The substitution energy, distance to the site's neighbours, change in volume per atom and maximum gap near the Fermi level of the 12 barium-doped crystals in the following table are calculated values, obtained with PBEsol as implemented in VASP 6.6.1.

```
crystal     crystal structure                                                               defect  substitution energy (eV)  mean distance to neighbours (Å)  change in volume (%)  max. gap near the Fermi level (eV)
Sr2PH                    P3m1                                           Ba-doped, cell of 36 atoms                     −0.03                           3.0732                  0.65                                1.50
KNiF3        cubic perovskite                                           Ba-doped, cell of 30 atoms                     −2.18                           2.7924                  3.13                                1.19
KLaSiS4                P2_1/m                                           Ba-doped, cell of 28 atoms                      1.93                           3.1207                  1.06                                2.23
CsRbH2                 P4/mmm                                           Ba-doped, cell of 32 atoms                      0.58                           2.8550                  0.99                                2.14
K2NaCl3                 P-3m1                                           Ba-doped, cell of 24 atoms                      0.96                           3.0688                  5.38                                4.67
CsKH2F4                  I422                                           Ba-doped, cell of 32 atoms                      0.69                           2.7040                  6.94                                6.24
CsCl                rock salt                                           Ba-doped, cell of 32 atoms                      0.66                           3.0979                 −1.80                                4.66
CsF                 rock salt                                           Ba-doped, cell of 32 atoms                      0.21                           2.5983                  1.29                                5.11
KMgP                   P4/nmm                                           Ba-doped, cell of 24 atoms                      0.22                           3.5446                  0.27                                1.67
CaHF             half-Heusler                                           Ba-doped, cell of 24 atoms                      0.94                           2.5503                  6.30                                3.99
K2ZrO3                   Pnma                                           Ba-doped, cell of 24 atoms                      0.16                           2.7220                  1.63                                3.52
Rb2Ca2SbAs               P4mm  Ba-doped, +1.5% biaxial strain in the (001) plane, cell of 24 atoms                      0.41                           4.0237                 −0.02                                1.26
```

The distance to the site's neighbours ranges from 2.5503 Å for Ba-doped CaHF up to 4.0237 Å for Ba-doped Rb2Ca2SbAs. The change in volume per atom and the distance to the site's neighbours tend to move in opposite directions: where the change in volume per atom is larger, the distance to the site's neighbours is mostly smaller. The tendency does not hold for every pair. Ba-doped K2NaCl3 has the larger change in volume per atom (5.38 % against 1.29 % for Ba-doped CsF), yet its distance to the site's neighbours of 3.0688 Å is larger than that of Ba-doped CsF, at 2.5983 Å. A further exception concerns Ba-doped KLaSiS4 and Ba-doped Sr2PH: Ba-doped KLaSiS4 has the larger change in volume per atom of the two, 1.06 % against 0.65 %, yet its distance to the site's neighbours is larger than that of Ba-doped Sr2PH, with 3.1207 Å compared with 3.0732 Å. The defects are neutral, and their energies refer to atoms exchanged with the pure elements.